## Calculated density and density of states near the Fermi level of crystals of space group P-3m1

The table below lists the density and density of states near the Fermi level of 12 crystals of space group P-3m1, as calculated with PBEsol in Quantum ESPRESSO 7.5. The mean atomic mass is given for reference. It is determined by the formula rather than by the calculations.

\begin{tabular}{lrrr}
\hline
crystal & mean atomic mass (u) & density (g/cm³) & DOS within 0.2 eV of the Fermi level (states/eV per atom) \\
\hline
RhRu & 102.0 & 12.604 & 1.0 \\
Hf3Zn2Au & 143.9 & 13.310 & 1.0 \\
Nb2VN3 & 46.5 & 7.851 & 0.6 \\
TiAl2Pt3 & 114.5 & 12.861 & 0.5 \\
Ti2NbN3 & 38.4 & 6.582 & 0.4 \\
CdCu2SiO4 & 41.4 & 5.862 & 0.4 \\
AlPd2Si2 & 59.2 & 6.409 & 0.4 \\
TiAl2Pd3 & 70.2 & 8.027 & 0.4 \\
HfMo3N4 & 65.3 & 10.639 & 0.4 \\
Si2Sn & 58.3 & 4.058 & 0.3 \\
ZrWN2 & 75.8 & 11.581 & 0.3 \\
SrSi2Sn2 & 76.2 & 4.888 & 0.3 \\
\hline
\end{tabular}

In most cases, the crystals whose density is higher are also those whose mean atomic mass is higher. One exception is Nb2VN3. Its density of 7.851 g/cm³ exceeds the 4.888 g/cm³ of SrSi2Sn2, while its mean atomic mass, at 46.5 u, is lower than that of SrSi2Sn2, at 76.2 u. Density is the mean atomic mass divided by the volume per atom. For SrSi2Sn2 the mean atomic mass is larger than for Nb2VN3, but the volume per atom is also larger, 25.903 Å³ against 9.827 Å³, and by enough to make SrSi2Sn2 the less dense crystal.